Crystals of the CsCl type that contain silver: mean nearest-neighbour distance and density

For 6 crystals of the CsCl type that contain silver, the following table gives the mean nearest-neighbour distance and density as calculated with r2SCAN+rVV10 in the unnamed plane-wave code. Unlike the other columns, the mean atomic mass needs no calculation: it comes straight from the formula.

| crystal | mean nearest-neighbour distance (Å) | density (g/cm³) | mean atomic mass (u) |
|---|---|---|---|
| LaAg | 3.282 | 7.525 | 123.4 |
| GdAg | 3.141 | 9.229 | 132.6 |
| ScAg | 2.946 | 6.448 | 76.4 |
| CdAg | 2.876 | 9.986 | 110.1 |
| AlAg | 2.761 | 6.908 | 67.4 |
| LiAg | 2.697 | 6.309 | 57.4 |

The mean nearest-neighbour distance and the mean atomic mass mostly go up together in this table: a larger mean nearest-neighbour distance usually comes with a higher mean atomic mass. Not all crystals follow this pattern. The mean nearest-neighbour distance is larger for LaAg (3.282 Å) than for GdAg (3.141 Å), whereas the mean atomic mass of LaAg (123.4 u) is lower than that of GdAg (132.6 u). Looking down the mean nearest-neighbour distance column, the largest value belongs to LaAg (3.282 Å) and the smallest to LiAg (2.697 Å).